# A table of band gaps for crystals that contain fluorine

We calculated the band gaps of 8 crystals that contain fluorine with GLLB-SC, using GPAW. The results are shown in the table below. Before these calculations, the crystal structures had been relaxed with PBEsol. The mean atomic mass is given for reference. It follows from the formula and is not something the calculations produce.

<table>
<tr><th>crystal</th><th>structure</th><th>mean atomic mass (u)</th><th>band gap (eV)</th></tr>
<tr><td>BaSrI2F2</td><td>P2_1/m</td><td>86.12</td><td>7.4</td></tr>
<tr><td>ZrHfN2F2</td><td>P-4m2</td><td>55.95</td><td>6.2</td></tr>
<tr><td>SrClF</td><td>P4/nmm</td><td>47.36</td><td>10.0</td></tr>
<tr><td>CsScF4</td><td>I-4m2</td><td>42.31</td><td>11.2</td></tr>
<tr><td>SrCaF4</td><td>P4/mmm</td><td>33.95</td><td>12.8</td></tr>
<tr><td>Mg3ZnF8</td><td>Cmmm</td><td>24.19</td><td>9.8</td></tr>
<tr><td>CaLiAlF6</td><td>P-31c</td><td>20.89</td><td>13.8</td></tr>
<tr><td>MgF2</td><td>rutile</td><td>20.77</td><td>12.7</td></tr>
</table>

Of all the crystals in the table, CaLiAlF6 has the largest band gap, at 13.8 eV, and ZrHfN2F2 has the smallest band gap, at 6.2 eV. Comparing any two crystals in the table, the one with the larger band gap will usually have the lower mean atomic mass. This is a general pattern rather than a rule without exceptions. One exception is given by CsScF4 and Mg3ZnF8, with values of band gap of 11.2 eV and 9.8 eV and values of mean atomic mass of 42.31 u and 24.19 u. Here the crystal with the larger band gap, CsScF4, has the higher mean atomic mass.